Nitrogen-doped crystals and their distance to the site's neighbours, maximum atomic spin moment and maximum gap near the Fermi level

Here we look at 6 nitrogen-doped crystals. For each one, LDA calculations in VASP gave the distance to the site's neighbours, maximum atomic spin moment and maximum gap near the Fermi level shown in the table.

| crystal | crystal structure | defect | mean distance to neighbours (Å) | max. spin moment of an atom (μB) | max. gap near the Fermi level (eV) |
|---|---|---|---|---|---|
| SrCaO2 | R-3m | N-doped, cell of 28 atoms | 2.49 | 0.500 | 2.3 |
| Mg2TiO4 | P4_122 | N-doped, cell of 28 atoms | 2.06 | 0.472 | 2.4 |
| TaNbO5 | Pm | N-doped, cell of 28 atoms | 1.97 | 0.474 | 1.0 |
| Na2SiO3 | Cmc2_1 | N-doped, cell of 36 atoms | 1.71 | 0.402 | 3.2 |
| Li2Si2O5 | Ccc2 | N-doped, cell of 36 atoms | 1.68 | 0.468 | 4.1 |
| Rb3TaO8 | I-42m | N-doped, cell of 24 atoms | 1.37 | 0.437 | 1.8 |

Compare the distance to the site's neighbours and maximum atomic spin moment columns: a larger distance to the site's neighbours tends to go with a larger maximum atomic spin moment. An exception is N-doped Mg2TiO4: its distance to the site's neighbours is larger than that of N-doped TaNbO5 (2.06 Å against 1.97 Å), yet its maximum atomic spin moment is smaller (0.472 μB against 0.474 μB). The distance to the site's neighbours ranges from 1.37 Å for N-doped Rb3TaO8 up to 2.49 Å for N-doped SrCaO2.